## Results for zirconium vacancies in crystals that contain selenium: maximum shift of a host atom and defect formation energy

For 7 zirconium vacancies in crystals that contain selenium, the maximum shift of a host atom and defect formation energy were calculated with MACE-MPA-0+D3(BJ), using MACE 0.3.16, and are summarised in the table.

| crystal | crystal structure | defect | max. shift of a host atom (Å) | defect formation energy (eV) |
|---|---|---|---|---|
| ZrHfSeS3 | P3m1 | Zr vacancy, cell of 23 atoms | 1.585 | 6.1 |
| ZrHfSe3S | P3m1 | Zr vacancy, cell of 23 atoms | 1.065 | 6.6 |
| ZrHf2Se6 | P-3m1 | Zr vacancy, cell of 35 atoms | 0.130 | 7.4 |
| Zr2Hf3Se10 | P-3m1 | Zr vacancy, cell of 44 atoms | 0.231 | 7.4 |
| ZrHfSe2S2 | P3m1 | Zr vacancy, cell of 23 atoms | 1.150 | 6.5 |
| ZrHf2SeS5 | P3m1 | Zr vacancy, cell of 35 atoms | 0.882 | 6.6 |
| ZrSnSe2S2 | P3m1 | Zr vacancy, cell of 23 atoms | 1.156 | 6.4 |

The maximum shift of a host atom and the defect formation energy tend to move in opposite directions, a larger maximum shift of a host atom usually being accompanied by a lower defect formation energy. The maximum shift of a host atom is largest for the Zr vacancy in ZrHfSeS3, with 1.585 Å, and smallest for the Zr vacancy in ZrHf2Se6, with 0.130 Å.

Defect energies are given for neutral defects, with atoms exchanged with the pure elements.